Calculated volume per atom and density of crystals of space group Cm

This table covers 10 crystals of space group Cm. Their volume per atom and density were obtained from calculations with GFN1-xTB in tblite.

| crystal | volume per atom (Å³) | density (g/cm³) |
|---|---|---|
| Si7Ge3 | 22.6 | 3.0 |
| Si5Ge3 | 23.9 | 3.1 |
| Si7GeSn2 | 23.8 | 3.5 |
| Si7Ge2SnC2 | 18.6 | 3.6 |
| Si4Ge7Sn | 24.1 | 4.3 |
| InB7As3P5 | 13.8 | 4.3 |
| Si5Sn7 | 28.1 | 4.8 |
| Ga2In2SbP3 | 25.2 | 4.8 |
| In6SbP5 | 27.7 | 4.8 |
| Si3GeSn6 | 28.5 | 5.1 |

A larger volume per atom tends to go with a higher density, although not in every case. Si5Ge3 has a larger volume per atom than InB7As3P5 (23.9 Å³ against 13.8 Å³), yet its density is lower, at 3.1 g/cm³ against 4.3 g/cm³. In a crystal, density equals mean atomic mass over volume per atom. The quotient in u per Å³ becomes a density in g/cm³ when multiplied by 1.6605. A mean density of 3.8 g/cm³ applies to the 6 crystals that contain germanium, while the rest average 4.7 g/cm³.